Young's modulus, density and transverse speed of sound of crystals of space group Imm2

The following values of the Young's modulus, density and transverse speed of sound refer to 8 crystals of space group Imm2 and were obtained from SevenNet-0+D3(BJ) calculations performed with SevenNet 0.13.0.

| crystal | Young's modulus (GPa) | density (g/cm³) | transverse speed of sound (km/s) |
|---|---|---|---|
| Ti2SiSnO8 | 262.09 | 4.998 | 4.489 |
| Zr2SiSnO8 | 213.38 | 5.466 | 3.841 |
| Hf2SiGeO8 | 244.89 | 7.619 | 3.506 |
| Hf2SiSnO8 | 239.49 | 7.730 | 3.437 |
| Al2InP3 | 84.31 | 3.320 | 3.082 |
| Zn5SeS4 | 75.93 | 4.411 | 2.545 |
| Al2InAs3 | 65.44 | 4.450 | 2.354 |
| Al2InSb3 | 39.61 | 4.763 | 1.743 |

The highest Young's modulus in the table belongs to Ti2SiSnO8 (262.09 GPa), the lowest to Al2InSb3 (39.61 GPa). The transverse speed of sound and the Young's modulus tend to increase together: where the transverse speed of sound is higher, the Young's modulus is mostly higher too.

Zr2SiSnO8 and Hf2SiGeO8 illustrate that the relation is not strict: Zr2SiSnO8 has the higher transverse speed of sound of the two (3.841 km/s against 3.506 km/s), yet the lower Young's modulus (213.38 GPa against 244.89 GPa). In the series Al2InP3 84.31 GPa, Al2InAs3 65.44 GPa, Al2InSb3 39.61 GPa, in which one element is replaced by the next member of its group, the Young's modulus decreases at every step.